The values in the table below are the longitudinal speed of sound and shear modulus of 9 crystals of space group C2/m, calculated with CHGNet 0.3.0 using the chgnet package. The mean atomic mass in the table is not a result of the calculations but follows directly from the formula.

```
crystal,longitudinal speed of sound (km/s),shear modulus (GPa),mean atomic mass (u)
Ti2NbVO8,7.66,62,30.63
Sr4MnCuO6,5.30,40,47.08
Li2TiCoO4,5.48,28,23.08
Lu2Si2O7,6.00,58,47.10
Sc2Si2O7,8.13,55,23.46
Na2FeCoF6,3.76,9,27.47
Ti2TaNbO8,6.27,45,41.47
HfTi2NbO8,6.64,63,41.26
HfV3O8,7.19,66,38.28
```

Of all the crystals in the table, HfV3O8 has the highest shear modulus, at 66 GPa, while Na2FeCoF6 has the lowest, at 9 GPa. The longitudinal speed of sound follows the shear modulus fairly well, in the sense that crystals whose shear modulus is higher mostly have a higher longitudinal speed of sound too. Not every pair fits, though. HfTi2NbO8 has a shear modulus of 63 GPa and Sc2Si2O7 one of 55 GPa, so HfTi2NbO8 is the one with the higher shear modulus, and still its longitudinal speed of sound of 6.64 km/s is lower than the 8.13 km/s of Sc2Si2O7.